The work function and mean nearest-neighbour distance of 16 films with (100) faces were calculated with PBEsol in GPAW, and the results are collected in the following table.

| crystal | crystal structure | film | work function (eV) | mean nearest-neighbour distance (Å) |
|---|---|---|---|---|
| In(100) | I4/mmm | 13.4 Å | 4.01 | 3.2214 |
| Na2AlSi2Sn(100) | – | 8 Å, Sn at the surface | 3.65 | 2.7191 |
| TiNb(100) | Cmmm | 8.1 Å | 3.55 | 2.7065 |
| TaMo(100) | Cmmm | 8.0 Å | 3.99 | 2.6544 |
| Ti2Cu(100) | I4/mmm | 7.2 Å | 3.58 | 2.6486 |
| Mn2CuSn(100) | Ama2 | 4.3 Å | 4.47 | 2.5882 |
| TaSiAs(100) | P4/nmm | 8.7 Å | 4.64 | 2.5669 |
| TaWMoSi6(100) | Fmm2 | 4.6 Å | 4.55 | 2.5307 |
| Ga3Sb2As(100) | Imm2 | 6.3 Å | 4.77 | 2.5269 |
| PtGe(100) | Pnma | 11.5 Å | 4.86 | 2.4825 |
| TiNbSi4(100) | Amm2 | 3.5 Å | 4.70 | 2.4662 |
| CuSe2(100) | Pnnm | 7.5 Å | 5.00 | 2.3685 |
| SiGe2C(100) | Pmn2_1 | 7.7 Å | 4.70 | 2.0644 |
| Mn2AlB2(100) | Cmmm | 4.3 Å | 4.64 | 1.9991 |
| NbCrN(100) | P4/nmm | 6.0 Å | 3.97 | 1.9900 |
| PtF4(100) | Fdd2 | 7.0 Å | 8.02 | 1.8768 |

The mean nearest-neighbour distance ranges from 1.8768 Å for PtF4(100) up to 3.2214 Å for In(100). As a rule, though not without exceptions, a larger mean nearest-neighbour distance goes together with a smaller work function in this table.

Ga3Sb2As(100) and NbCrN(100) go against this tendency. Ga3Sb2As(100) has the larger mean nearest-neighbour distance (2.5269 Å against 1.9900 Å), yet its work function is larger: 4.77 eV against 3.97 eV. A second exception appears when In(100) is compared with Ti2Cu(100). In(100) has the larger mean nearest-neighbour distance (3.2214 Å against 2.6486 Å), yet its work function of 4.01 eV is larger than the 3.58 eV found for Ti2Cu(100).